**Computed density, volume per atom, formation energy and maximum atomic spin moment of crystals of three elements**

For 7 crystals of three elements, the density, volume per atom, formation energy and maximum atomic spin moment were calculated with PBE in Quantum ESPRESSO 7.5 and collected in the table below.

```
crystal            density (g/cm³)  volume per atom (Å³)  formation energy (eV/atom)  max. spin moment of an atom (μB)
Cr3MoO8 (Cmmm)                5.14                  10.2                     -1.9457                               2.1
KCoO2 (I-42d)                 3.57                  15.1                     -1.2265                               2.2
KNiO2 (I-42d)                 3.52                  15.3                     -1.0309                               1.3
Zr2TiAl (Heusler)             5.35                  20.0                     -0.1649                               1.2
FeCo2Ni2 (I4/mmm)             8.73                  11.1                      0.0049                               2.6
FeCo2Pt (Heusler)            12.06                  12.7                      0.0092                               2.9
CsMn2B2 (I4/mmm)              4.47                  19.7                      0.1794                               1.9
```

The volume per atom ranged from 10.2 Å³ for Cr3MoO8 to 20.0 Å³ for Zr2TiAl. In most pairs of crystals, the one with the larger maximum atomic spin moment had the smaller volume per atom. Not every pair followed it. FeCo2Pt had a larger maximum atomic spin moment than Cr3MoO8 (2.9 μB against 2.1 μB), but a volume per atom of 12.7 Å³, which was larger than the 10.2 Å³ of Cr3MoO8. Averaged over the 3 crystals that contain cobalt, the volume per atom was 13.0 Å³. For the remaining crystals the mean was 16.3 Å³. Volumes from PBE are usually slightly larger than measured ones, which makes the densities slightly too low.